The table lists the Poisson's ratio, estimated Vickers hardness and maximum zone-centre phonon frequency without LO shift of 17 crystals that contain phosphorus, calculated with MACE-MPA-0 in MACE.

```json
[
  {"crystal": "AlGa3PN3", "structure": "P3m1", "Poisson's ratio": 0.2664, "estimated Vickers hardness (GPa)": 9.76, "max. phonon at Γ, no LO shift (cm⁻¹)": 634},
  {"crystal": "B3P2N", "structure": "Imm2", "Poisson's ratio": 0.2681, "estimated Vickers hardness (GPa)": 15.05, "max. phonon at Γ, no LO shift (cm⁻¹)": 613},
  {"crystal": "Ga5SbAs2P2", "structure": "R3m", "Poisson's ratio": 0.2786, "estimated Vickers hardness (GPa)": 5.00, "max. phonon at Γ, no LO shift (cm⁻¹)": 348},
  {"crystal": "AlGa2As2P", "structure": "Pm", "Poisson's ratio": 0.2872, "estimated Vickers hardness (GPa)": 5.78, "max. phonon at Γ, no LO shift (cm⁻¹)": 390},
  {"crystal": "Al2Ga2Sb3P", "structure": "P-4m2", "Poisson's ratio": 0.2906, "estimated Vickers hardness (GPa)": 4.28, "max. phonon at Γ, no LO shift (cm⁻¹)": 312},
  {"crystal": "GaP", "structure": "R-3m", "Poisson's ratio": 0.2931, "estimated Vickers hardness (GPa)": 6.11, "max. phonon at Γ, no LO shift (cm⁻¹)": 409},
  {"crystal": "Al3PN2", "structure": "P3m1", "Poisson's ratio": 0.2987, "estimated Vickers hardness (GPa)": 9.88, "max. phonon at Γ, no LO shift (cm⁻¹)": 707},
  {"crystal": "Al3AsP2", "structure": "Imm2", "Poisson's ratio": 0.3033, "estimated Vickers hardness (GPa)": 6.40, "max. phonon at Γ, no LO shift (cm⁻¹)": 412},
  {"crystal": "Al4AsP3", "structure": "Cm", "Poisson's ratio": 0.3041, "estimated Vickers hardness (GPa)": 6.44, "max. phonon at Γ, no LO shift (cm⁻¹)": 412},
  {"crystal": "Al5As4P", "structure": "Imm2", "Poisson's ratio": 0.3129, "estimated Vickers hardness (GPa)": 5.62, "max. phonon at Γ, no LO shift (cm⁻¹)": 402},
  {"crystal": "Al4In3As3P4", "structure": "R3m", "Poisson's ratio": 0.3154, "estimated Vickers hardness (GPa)": 4.80, "max. phonon at Γ, no LO shift (cm⁻¹)": 416},
  {"crystal": "In5As4P", "structure": "Imm2", "Poisson's ratio": 0.3248, "estimated Vickers hardness (GPa)": 3.36, "max. phonon at Γ, no LO shift (cm⁻¹)": 303},
  {"crystal": "In7As6P", "structure": "R3m", "Poisson's ratio": 0.3265, "estimated Vickers hardness (GPa)": 3.25, "max. phonon at Γ, no LO shift (cm⁻¹)": 301},
  {"crystal": "In3SbP2", "structure": "P3m1", "Poisson's ratio": 0.3306, "estimated Vickers hardness (GPa)": 3.07, "max. phonon at Γ, no LO shift (cm⁻¹)": 312},
  {"crystal": "In3SbAsP", "structure": "P3m1", "Poisson's ratio": 0.3306, "estimated Vickers hardness (GPa)": 2.85, "max. phonon at Γ, no LO shift (cm⁻¹)": 293},
  {"crystal": "InBP2", "structure": "P3m1", "Poisson's ratio": 0.3502, "estimated Vickers hardness (GPa)": 3.54, "max. phonon at Γ, no LO shift (cm⁻¹)": 584},
  {"crystal": "InBP2", "structure": "P-4m2", "Poisson's ratio": 0.3708, "estimated Vickers hardness (GPa)": 3.43, "max. phonon at Γ, no LO shift (cm⁻¹)": 460}
]
```

Crystals with a higher maximum zone-centre phonon frequency without LO shift mostly have a higher estimated Vickers hardness as well. InBP2 (P-4m2) goes against this tendency: its maximum zone-centre phonon frequency without LO shift is higher than that of AlGa2As2P (460 cm⁻¹ against 390 cm⁻¹), yet its estimated Vickers hardness is lower (3.43 GPa against 5.78 GPa). Among these crystals, the maximum zone-centre phonon frequency without LO shift is highest for Al3PN2 (707 cm⁻¹) and lowest for In3SbAsP (293 cm⁻¹).